This table gathers calculated values of density of states near the Fermi level and distance to the site's neighbours for 12 gold-doped crystals. The calculations used r2SCAN and were run in the unnamed plane-wave code.

| crystal | crystal structure | defect | DOS within 0.4 eV of the Fermi level (states/eV per atom) | mean distance to neighbours (Å) |
|---|---|---|---|---|
| HfN | rock salt | Au-doped, cell of 54 atoms | 0.259 | 2.447 |
| ThOs2Si2 | I4/mmm | Au-doped, cell of 25 atoms | 0.388 | 2.537 |
| CaMgHf2P4 | P4/mmm | Au-doped, cell of 64 atoms | 0.206 | 2.545 |
| LaCu2Ge2 | I4/mmm | Au-doped, cell of 25 atoms | 0.262 | 2.574 |
| SrGa2NiPt | P4/nmm | Au-doped, cell of 30 atoms | 0.500 | 2.577 |
| NiSi | Pmmn | Au-doped, cell of 32 atoms | 0.318 | 2.586 |
| Cu3Pd | Cu3Au type | Au-doped, cell of 32 atoms | 0.308 | 2.623 |
| LaPd2As2 | I4/mmm | Au-doped, cell of 25 atoms | 0.318 | 2.639 |
| PdSe2 | Pa-3 | Au-doped, cell of 24 atoms | 0.541 | 2.730 |
| Ru | fcc | Au-doped, cell of 27 atoms | 0.977 | 2.745 |
| Ti | hcp | Au-doped, cell of 36 atoms | 1.149 | 2.902 |
| Th3Tl5 | Cmcm | Au-doped, cell of 32 atoms | 0.564 | 3.252 |

Crystals with a larger distance to the site's neighbours tend to have a higher density of states near the Fermi level as well. The trend does not hold for Au-doped Cu3Pd and Au-doped ThOs2Si2. Although Au-doped Cu3Pd has the larger distance to the site's neighbours (2.623 Å versus 2.537 Å), its density of states near the Fermi level of 0.308 states/eV per atom is lower than the 0.388 states/eV per atom of Au-doped ThOs2Si2. Au-doped LaPd2As2 and Au-doped SrGa2NiPt do not follow the tendency either, since Au-doped LaPd2As2 has the larger distance to the site's neighbours (2.639 Å vs. 2.577 Å) while its density of states near the Fermi level is lower than that of Au-doped SrGa2NiPt (0.318 states/eV per atom vs. 0.500 states/eV per atom). With almost equal distances to the site's neighbours of 2.730 Å and 2.745 Å, Au-doped PdSe2 and Au-doped Ru still differ clearly in density of states near the Fermi level: 0.541 states/eV per atom against 0.977 states/eV per atom.